The table below gives the effective electron mass and band gap of 11 crystals that contain gallium. All values were calculated with PBE in VASP.

| crystal | structure | electron mass (mₑ) | band gap (eV) |
|---|---|---|---|
| Ga4As3P | P3m1 | 0.036 | 0.424 |
| Y4AlGa3N8 | Pm | 0.257 | 1.000 |
| Al3Ga2As2P3 | R3m | 0.123 | 1.197 |
| Y2AlGaN4 | Pmm2 | 0.601 | 1.220 |
| Al2Ga3InN6 | Pm | 0.174 | 1.489 |
| ScAl4Ga3N8 | R-3m | 0.303 | 1.830 |
| Al3Ga2N5 | R-3m | 0.351 | 2.015 |
| ScGaSnO5 | P2/m | 0.355 | 2.082 |
| ScGa3O6 | R3 | 0.309 | 3.072 |
| ScAl2GaO6 | Cm | 0.369 | 3.436 |
| Sc5Ga3O12 | R3 | 0.574 | 3.966 |

Of the crystals in the table, Y2AlGaN4 has the largest effective electron mass (0.601 mₑ) and Ga4As3P the smallest (0.036 mₑ). There is a tendency for the band gap to be larger when the effective electron mass is larger. One exception is Y2AlGaN4. Its effective electron mass is larger than that of ScGa3O6 (0.601 mₑ against 0.309 mₑ), and still its band gap, at 1.220 eV, is smaller than that of ScGa3O6, at 3.072 eV.

Keep in mind that such calculations cannot tell us whether every one of these crystals can actually be made. Some are known only on paper.